### Table of formation energy and volume per atom for crystals that contain sulfur

This table covers formation energy and volume per atom for 11 crystals that contain sulfur. The numbers come from calculations. They were run in VASP with PBE+D3(BJ). The atomic mass values are not results of the calculations. They follow from the composition in the formula.

| crystal | formation energy (eV/atom) | mean atomic mass (u) | volume per atom (Å³) |
|---|---|---|---|
| Pt3Se4S2 (Cm) | -0.399 | 107.2 | 18.90 |
| HfPt2TeSeS4 (Cm) | -0.703 | 100.4 | 21.01 |
| ReW3Se2S6 (Cm) | -0.713 | 90.7 | 17.78 |
| AlIn7Te2Se3S3 (P3m1) | -0.454 | 88.7 | 28.70 |
| ReW2S6 (Cm) | -0.749 | 82.9 | 17.14 |
| ZrWSe2S2 (P3m1) | -0.959 | 82.9 | 20.61 |
| NbWSeS3 (Pmm2) | -0.965 | 75.3 | 18.65 |
| TaW2MoS8 (P3m1) | -1.005 | 75.1 | 17.70 |
| Zn2TeS (P3m1) | -0.543 | 72.6 | 23.72 |
| WS3 (P4/ncc) | -0.396 | 70.0 | 23.41 |
| TiMo3SeS7 (P3m1) | -1.020 | 53.3 | 17.76 |

A larger volume per atom mostly goes with a higher formation energy. The link is not strict. HfPt2TeSeS4 and Pt3Se4S2 break this trend. HfPt2TeSeS4 has the larger volume per atom of the two, 21.01 Å³ against 18.90 Å³. Yet its formation energy is lower: -0.703 eV/atom against -0.399 eV/atom. Compare Pt3Se4S2 with NbWSeS3. The volume per atom is almost equal, 18.90 Å³ against 18.65 Å³. The formation energy is not: -0.399 eV/atom against -0.965 eV/atom. 3 of the crystals contain tellurium. Their mean volume per atom is 24.48 Å³. For the others it is 18.99 Å³. Among these crystals, AlIn7Te2Se3S3 has the largest volume per atom. ReW2S6 has the smallest one.